This memo covers 6 point defects in crystals that contain platinum. For each, maximum atomic spin moment and density of states near the Fermi level were calculated with PBEsol, using Quantum ESPRESSO 7.5. Geometry relaxation was done with a different method, PBE, before these calculations.

```
crystal       crystal structure                                          defect  max. spin moment of an atom (μB)  DOS within 0.4 eV of the Fermi level (states/eV per atom)
Fe3Ni4Pd2Pt3               Pmm2                                          25% Mn                              3.49                                                       0.95
Mn3Ni8Pt                 P4/mmm                                        12.5% Co                              3.29                                                       1.10
FeNiPt2                  P4/mmm                                          25% Al                              3.03                                                       0.99
FeNiPt                     P3m1  25% Co, −1% biaxial strain in the (0001) plane                              2.88                                                       0.95
Co2Ni9Pt                 P4/mmm                                        11.1% Cu                              1.88                                                       1.42
Cu3Pt2Ir                   P3m1                                          25% Ga                              0.00                                                       0.78
```

The maximum atomic spin moment ranges from 0.00 μB for Cu3Pt2Ir with 25% Ga to 3.49 μB for Fe3Ni4Pd2Pt3 with 25% Mn. In this table the maximum atomic spin moment and the density of states near the Fermi level show no clear relation. The 3 crystals that contain iron have a mean maximum atomic spin moment of 3.13 μB. The others average 1.72 μB.